Densities of states near the Fermi level of crystals that contain hafnium: calculated values

For 16 crystals that contain hafnium, the densities of states near the Fermi level were computed at the r2SCAN level with the unnamed code. The values are given in the table. Structural relaxation had been performed beforehand with PBEsol. The column for mean atomic mass followed from the composition alone and did not depend on the calculations.

```
crystal            mean atomic mass (u)  DOS within 0.2 eV of the Fermi level (states/eV per atom)
ZrHfV4Co4 (Cmmm)                   70.9                                                       0.62
HfCoSiGe (Pm)                      84.5                                                       0.46
ZrHfCo4Si4 (Cmmm)                  61.8                                                       0.42
Hf2SiC (Pmn2_1)                    99.3                                                       0.41
SrHfFe2O6 (R32)                    47.4                                                       0.37
HfTa3Si4 (Pmmm)                   104.2                                                       0.37
HfTa2Nb2N5 (I4mm)                  79.6                                                       0.33
HfTiSiGe (Pm)                      81.8                                                       0.31
Zr2HfN3 (Immm)                     67.2                                                       0.31
ZrHf3N4 (C2/m)                     85.3                                                       0.30
HfTa2Nb2C5 (Cm)                    78.6                                                       0.30
Hf2CN (P-3m1)                      95.7                                                       0.26
HfTaC2 (R-3m)                      95.9                                                       0.26
ZrHf2Se6 (Immm)                   102.4                                                       0.25
HfTi2Cr2N5 (R3m)                   44.8                                                       0.24
ZrHf2C3 (P-3m1)                    80.7                                                       0.12
```

No clear relation between the mean atomic mass and the density of states near the Fermi level was found in this table. Whether every crystal considered here can be synthesised was not addressed by these calculations, and some of them are known only in theory.